## Computed band gap, Drude plasma energy and transverse speed of sound for a set of crystals that contain lithium

This table gathers calculated values of the band gap, Drude plasma energy and transverse speed of sound for 8 crystals that contain lithium. All of them come from PBEsol calculations run in GPAW. Band gaps calculated with PBEsol are usually smaller than measured ones.

| crystal | structure | band gap (eV) | Drude plasma energy (eV) | transverse speed of sound (km/s) |
|---|---|---|---|---|
| LiAl | Fd-3m | 0.000 | 3.0 | 4.43 |
| LiAlAg2 | Heusler | 0.000 | 8.4 | 2.34 |
| LiIn2Ir | Heusler | 0.000 | 6.9 | 2.03 |
| Li3Cu | Cu3Au type | 0.000 | 6.0 | 2.30 |
| Li2AlAg | F-43m | 0.000 | 7.6 | 2.75 |
| Li2Pt | P6/mmm | 0.000 | 5.8 | 1.94 |
| LiIn2Pt | Heusler | 0.000 | 7.0 | 1.85 |
| Li2Ag | P6/mmm | 0.000 | 6.5 | 1.90 |

The values for transverse speed of sound and Drude plasma energy appear unrelated in this table. The 3 crystals that contain aluminium have a mean transverse speed of sound of 3.17 km/s, while the remaining crystals average 2.00 km/s. For LiAlAg2 and Li3Cu, the transverse speed of sound is almost equal, at 2.34 km/s and 2.30 km/s, whereas the Drude plasma energy is clearly different, at 8.4 eV and 6.0 eV.